## Values of band gaps for crystals that contain arsenic

Calculations with PBE+D3(BJ) in Quantum ESPRESSO 7.5 gave band gaps for 8 crystals that contain arsenic. The table collects the results. The structures used here come from an earlier relaxation with PBEsol. Mean atomic masses come from the chemical formula alone.

```
crystal            mean atomic mass (u)  band gap (eV)
AlInAsP (Pmn2_1)                  61.92          1.262
Al3GaB2As6 (P31m)                 51.82          0.577
Al4SbAs2P (I-4)                   51.31          1.074
Al2GaAs2N (P3m1)                  47.92          0.000
Al5As4P (I-4m2)                   46.56          1.440
Al4As3P (I-42m)                   45.46          1.356
Al2AsP (Pmn2_1)                   39.96          1.653
Al2AsPO8 (I-4)                    23.99          4.787
```

Where the mean atomic mass is higher, the band gap is usually smaller. One exception is AlInAsP. Its mean atomic mass of 61.92 u exceeds the 47.92 u of Al2GaAs2N. Its band gap, 1.262 eV, is nevertheless larger than the 0.000 eV of Al2GaAs2N. At 4.787 eV, Al2AsPO8 has the largest band gap in the table. At the other end stands Al2GaAs2N, with 0.000 eV.